Computed values of minimum direct gap, volume per atom and density for crystals with the cubic perovskite structure

I used SIESTA with vdW-DF-cx to calculate the minimum direct gap, volume per atom and density of 9 crystals with the cubic perovskite structure. The table collects the results.

| crystal | minimum direct gap (eV) | volume per atom (Å³) | density (g/cm³) |
|---|---|---|---|
| PbZrO3 | 2.40 | 14.37 | 8.007 |
| CsSnBr3 | 0.52 | 39.85 | 4.095 |
| SrHfO3 | 3.98 | 13.97 | 7.469 |
| KBaH3 | 1.88 | 20.44 | 2.916 |
| BaLiH3 | 2.60 | 12.67 | 3.860 |
| CsPbCl3 | 2.03 | 36.39 | 4.075 |
| HfPbO3 | 2.43 | 14.07 | 10.234 |
| SrTiO3 | 2.22 | 11.94 | 5.103 |
| SrZrO3 | 3.56 | 14.17 | 5.317 |

In this table the largest volume per atom belongs to CsSnBr3, with 39.85 Å³, and the smallest volume per atom to SrTiO3, with 11.94 Å³. In most pairs of crystals, the one with the larger volume per atom has the smaller minimum direct gap. One deviation concerns SrZrO3 and SrTiO3: with 14.17 Å³ against 11.94 Å³, SrZrO3 has the larger volume per atom, yet its minimum direct gap, 3.56 eV, is larger than the 2.22 eV of SrTiO3. With a volume per atom of 13.97 Å³ for SrHfO3 and 14.07 Å³ for HfPbO3, the two are close in volume per atom. Their minimum direct gap, however, is 3.98 eV and 2.43 eV.